Calculated gap between filled and empty levels, change in volume per atom and distance to the site's neighbours of point defects in crystals that contain oxygen

Each of the 8 point defects in crystals that contain oxygen in the table was calculated with r2SCAN using the unnamed plane-wave code, and the columns give their gap between filled and empty levels, change in volume per atom and distance to the site's neighbours.

```
crystal,crystal structure,defect,gap between filled and empty levels (eV),change in volume (%),mean distance to neighbours (Å)
GeO2,rutile,25% Pb,1.21,12.4,2.100
BaO,NiAs type,"P-doped, cell of 48 atoms",0.82,3.1,3.034
Al2O3,R-3c,"Mo-doped, cell of 40 atoms",2.76,2.8,2.069
Ba2SnO4,I4/mmm,"Bi-doped, cell of 35 atoms",0.32,2.5,2.203
CdSnO3,Pnma,"Bi-doped, cell of 40 atoms",0.00,2.1,2.183
Na2La2Si3O10,I4/mmm,5% F,0.00,0.9,1.761
Na3InP2O8,C2/m,"N-doped, cell of 42 atoms",1.58,0.8,1.642
ThTi2O6,C2/c,"Mn-doped, cell of 36 atoms",2.91,-0.6,1.899
```

The change in volume per atom ranges from -0.6 % for Mn-doped ThTi2O6 to 12.4 % for GeO2 with 25% Pb. The change in volume per atom and the distance to the site's neighbours go roughly hand in hand: a larger change in volume per atom usually comes with a larger distance to the site's neighbours. GeO2 with 25% Pb and Bi-doped Ba2SnO4 show that the rule can fail. The change in volume per atom is larger for GeO2 with 25% Pb (12.4 %) than for Bi-doped Ba2SnO4 (2.5 %), whereas the distance to the site's neighbours is smaller for GeO2 with 25% Pb (2.100 Å) than for Bi-doped Ba2SnO4 (2.203 Å).